The table lists the volume per atom and density of 9 crystals that contain hafnium, which we calculate with PBE in VASP 6.6.1. The column for the mean atomic mass follows from each formula and needs no calculation. As a rule, PBE yields volumes a little above the measured ones and densities a little below them.

| crystal | structure | volume per atom (Å³) | mean atomic mass (u) | density (g/cm³) |
|---|---|---|---|---|
| ZrHfMoN3 | P3m1 | 11.278 | 68 | 10.00 |
| ZrHfCu2 | Pmma | 17.381 | 99 | 9.48 |
| Ca2HfSnO6 | Fm-3m | 13.599 | 47 | 5.78 |
| HfSn2 | P6_222 | 22.713 | 139 | 10.14 |
| Zr2HfTiN4 | P2/m | 11.429 | 58 | 8.44 |
| HfTiSi2O8 | Cmmm | 9.855 | 34 | 5.76 |
| CaMgHf2P4 | P4/mmm | 19.350 | 68 | 5.85 |
| HfGaAu | P-6m2 | 18.122 | 148 | 13.60 |
| HfWN2 | P-6 | 11.664 | 98 | 13.89 |

Sorting by mean atomic mass, we find that the volume per atom mostly rises along with it. A comparison of ZrHfMoN3 and Ca2HfSnO6 runs against this tendency. ZrHfMoN3 has the higher mean atomic mass of the two (68 u against 47 u), while its volume per atom (11.278 Å³) is smaller than that of Ca2HfSnO6 (13.599 Å³). ZrHfCu2 and CaMgHf2P4 contradict the tendency too. The mean atomic mass is 99 u for ZrHfCu2 and 68 u for CaMgHf2P4, so ZrHfCu2 has the higher mean atomic mass, yet the volume per atom of ZrHfCu2, at 17.381 Å³, is smaller than the value of 19.350 Å³ for CaMgHf2P4. For the 3 crystals that contain nitrogen, the mean volume per atom is 11.457 Å³, compared with 16.837 Å³ for the rest. The volume per atom is largest for HfSn2, at 22.713 Å³, and smallest for HfTiSi2O8, at 9.855 Å³.